The table below lists the band gap, ionisation energy and electron affinity of 12 films with (110) faces that contain antimony, all calculated with HSE06 in VASP 6.6.1. Before these calculations, the structures had already been relaxed with PBEsol.

```
crystal,crystal structure,film,band gap (eV),ionisation energy (eV),electron affinity (eV)
LuNiSb(110),half-Heusler,4.4 Å,0.625,3.60,2.973
Na2Mg2SbAs(110),Pmma,6.7 Å,1.176,4.61,3.429
Ga2BiSb(110),–,"9 Å, Bi at the surface",0.925,4.36,3.436
ScPdSb(110),half-Heusler,8.9 Å,0.450,3.91,3.463
AlSb(110),zinc blende,4.4 Å,2.026,5.59,3.569
InSb(110),zinc blende,13.9 Å,1.206,4.88,3.671
Ga2SbP(110),–,"8 Å, Sb at the surface",0.706,4.42,3.712
GaSb(110),zinc blende,17.3 Å,1.088,4.84,3.747
In3SbAs2(110),–,"13 Å, Sb at the surface",0.974,4.86,3.881
Ti2Rh2SbAs(110),–,"8 Å, Sb at the surface",0.433,4.42,3.985
Al2SbAs(110),–,"8 Å, Sb at the surface",1.153,5.19,4.039
BeSnSb2(110),–,"11 Å, Sb at the surface",0.306,4.83,4.529
```

Most crystals with a higher ionisation energy also show a larger band gap, but this holds as a tendency rather than a rule. Compare BeSnSb2(110) with Ga2BiSb(110). Although BeSnSb2(110) has a higher ionisation energy (4.83 eV versus 4.36 eV), its band gap is smaller (0.306 eV versus 0.925 eV).

AlSb(110) has the largest band gap in the table, at 2.026 eV, and BeSnSb2(110) has the smallest band gap, at 0.306 eV. A similar ionisation energy does not mean a similar band gap. InSb(110) and BeSnSb2(110) have 4.88 eV and 4.83 eV for the ionisation energy, but 1.206 eV and 0.306 eV for the band gap.